Crystals that contain platinum: calculated density of states near the Fermi level and mean nearest-neighbour distance

We report the density of states near the Fermi level and mean nearest-neighbour distance of 10 crystals that contain platinum. All values were obtained from PBEsol calculations performed with VASP.

| crystal | structure | DOS within 0.2 eV of the Fermi level (states/eV per atom) | mean nearest-neighbour distance (Å) |
|---|---|---|---|
| MnFe6Pt | P4/mmm | 1.08 | 2.45 |
| Fe4CoNiPt2 | Amm2 | 1.01 | 2.51 |
| PtIr3Ru2Si3 | Amm2 | 0.77 | 2.36 |
| PdPtIrSi3 | P4mm | 0.58 | 2.60 |
| Pt3Sn | P6_3/mmc | 0.57 | 2.82 |
| Ag2Pt2WMo3 | Pmm2 | 0.55 | 2.71 |
| PtGe4 | P4/nbm | 0.39 | 2.59 |
| Ni2PtSi3Ge3 | Amm2 | 0.39 | 2.44 |
| La2PdPtSi4 | Amm2 | 0.36 | 2.61 |
| PtIr3Si3Ge | Pm | 0.25 | 2.42 |

A comparison of the density of states near the Fermi level with the mean nearest-neighbour distance yields no discernible pattern across this set. For the 3 entries that contain germanium, the mean density of states near the Fermi level amounts to 0.34 states/eV per atom, as against 0.70 states/eV per atom for the rest. Among the crystals considered, MnFe6Pt has the highest density of states near the Fermi level (1.08 states/eV per atom), while PtIr3Si3Ge has the lowest (0.25 states/eV per atom).